**Crystals that contain niobium: density, Debye temperature, longitudinal speed of sound and elastic constant C11**

This table contains 6 crystals that contain niobium. Their density, Debye temperature, longitudinal speed of sound and elastic constant C11 were computed with PBE in VASP.

| crystal | structure | density (g/cm³) | elastic Debye temperature (K) | longitudinal speed of sound (km/s) | C11 (GPa) |
|---|---|---|---|---|---|
| Li3NbS4 | P-43m | 1.8 | 211.1 | 3.4 | 30.9 |
| Mg7Nb | Fm-3m | 2.6 | 404.2 | 5.9 | 69.5 |
| NbGe2Sn | P-4m2 | 5.3 | 115.4 | 3.4 | 62.7 |
| NbAlFe2 | Heusler | 7.5 | 583.6 | 7.2 | 385.7 |
| NbC | rock salt | 7.6 | 751.8 | 8.6 | 662.2 |
| TaNbN2 | P-6m2 | 11.5 | 663.4 | 7.4 | 603.6 |

Values of density extend from 1.8 g/cm³, calculated for Li3NbS4, up to 11.5 g/cm³, calculated for TaNbN2. Crystals with a higher density tend to have a higher elastic constant C11 as well. The tendency is not followed by NbGe2Sn and Mg7Nb. Although the density of NbGe2Sn is higher (5.3 g/cm³ against 2.6 g/cm³), its elastic constant C11 is lower than that of Mg7Nb (62.7 GPa against 69.5 GPa). Nearly equal density (7.5 g/cm³ for NbAlFe2, 7.6 g/cm³ for NbC) does not imply similar elastic constant C11 here, as the values of 385.7 GPa and 662.2 GPa show.